# Computed mean nearest-neighbour distance and formation energy of crystals of space group R3m

The table covers 12 crystals of space group R3m. Their mean nearest-neighbour distance and formation energy were not measured but calculated, using MACE-MPA-0 as implemented in MACE 0.3.16. The mean atomic mass in the table was not a result of the calculations but followed from the formula.

```json
[
  {"crystal": "MgZn2CdO4", "mean nearest-neighbour distance (Å)": 2.0157, "mean atomic mass (u)": 41.4, "formation energy (eV/atom)": -1.7244},
  {"crystal": "GeSn3O8", "mean nearest-neighbour distance (Å)": 1.8539, "mean atomic mass (u)": 46.4, "formation energy (eV/atom)": -1.4251},
  {"crystal": "BaHfSe2", "mean nearest-neighbour distance (Å)": 2.7156, "mean atomic mass (u)": 118.4, "formation energy (eV/atom)": -1.0065},
  {"crystal": "TaNbCN", "mean nearest-neighbour distance (Å)": 2.1935, "mean atomic mass (u)": 75.0, "formation energy (eV/atom)": -0.8206},
  {"crystal": "Zn3Cd2Se4S", "mean nearest-neighbour distance (Å)": 2.4884, "mean atomic mass (u)": 76.9, "formation energy (eV/atom)": -0.6826},
  {"crystal": "Cd5SeS4", "mean nearest-neighbour distance (Å)": 2.5859, "mean atomic mass (u)": 76.9, "formation energy (eV/atom)": -0.6383},
  {"crystal": "Zn4Te2SeS", "mean nearest-neighbour distance (Å)": 2.5077, "mean atomic mass (u)": 78.5, "formation energy (eV/atom)": -0.5807},
  {"crystal": "CaPCN", "mean nearest-neighbour distance (Å)": 1.6575, "mean atomic mass (u)": 24.3, "formation energy (eV/atom)": -0.4587},
  {"crystal": "ZnHgSe2", "mean nearest-neighbour distance (Å)": 2.5464, "mean atomic mass (u)": 106.0, "formation energy (eV/atom)": -0.4377},
  {"crystal": "Ga3In2P5", "mean nearest-neighbour distance (Å)": 2.4369, "mean atomic mass (u)": 59.4, "formation energy (eV/atom)": -0.3168},
  {"crystal": "TiSiC2", "mean nearest-neighbour distance (Å)": 1.9270, "mean atomic mass (u)": 25.0, "formation energy (eV/atom)": -0.0661},
  {"crystal": "In4AsP2N", "mean nearest-neighbour distance (Å)": 2.4395, "mean atomic mass (u)": 76.3, "formation energy (eV/atom)": -0.0374}
]
```

Of all entries, BaHfSe2 had the largest mean nearest-neighbour distance, at 2.7156 Å, and CaPCN the smallest, at 1.6575 Å. In most pairs of crystals, the one with the higher mean atomic mass also had the larger mean nearest-neighbour distance. Zn4Te2SeS and Cd5SeS4 did not fit this. The mean atomic mass of Zn4Te2SeS was higher (78.5 u against 76.9 u), but its mean nearest-neighbour distance, 2.5077 Å, was smaller than the 2.5859 Å of Cd5SeS4.